## On the density and volume per atom of crystals of space group P4/mmm

What follows is a table of 10 crystals of space group P4/mmm together with their density and volume per atom. The values are not measured but calculated, using AM05 as implemented in SIESTA 5.4.2. Unlike the other columns, the mean atomic mass requires no calculation of this kind, since it is fixed by the formula alone.

| crystal | mean atomic mass (u) | density (g/cm³) | volume per atom (Å³) |
|---|---|---|---|
| ZrMoN2 | 53.80 | 8.2 | 10.85 |
| Ba2ZrHfO6 | 64.04 | 7.3 | 14.57 |
| Zr2CN | 52.12 | 7.0 | 12.29 |
| LaYN2 | 63.96 | 6.4 | 16.49 |
| Zn2SO | 44.70 | 5.8 | 12.86 |
| CaGe2Sn | 76.01 | 5.7 | 22.01 |
| MgIn | 69.56 | 5.1 | 22.73 |
| Mg3ZnSe4 | 56.77 | 4.7 | 20.22 |
| Mg3ZnO4 | 25.29 | 4.4 | 9.60 |
| Mg3ZnS4 | 33.32 | 3.2 | 17.29 |

Of the crystals listed, MgIn has the largest volume per atom, 22.73 Å³, and Mg3ZnO4 the smallest, at 9.60 Å³. A tendency can be seen between the two properties, in that a higher mean atomic mass usually comes with a larger volume per atom. A departure from this tendency is seen for ZrMoN2 and Mg3ZnS4. Of the two, ZrMoN2 has the higher mean atomic mass, 53.80 u compared with 33.32 u, whereas its volume per atom, 10.85 Å³, is smaller than the 17.29 Å³ of Mg3ZnS4. Ba2ZrHfO6 and Mg3ZnSe4 form another such case. The mean atomic mass of Ba2ZrHfO6 (64.04 u) is higher than that of Mg3ZnSe4 (56.77 u), and still the volume per atom of Ba2ZrHfO6 is smaller, at 14.57 Å³ compared with 20.22 Å³. The 3 crystals that contain oxygen have a mean volume per atom of 12.34 Å³, whereas the others average 17.41 Å³.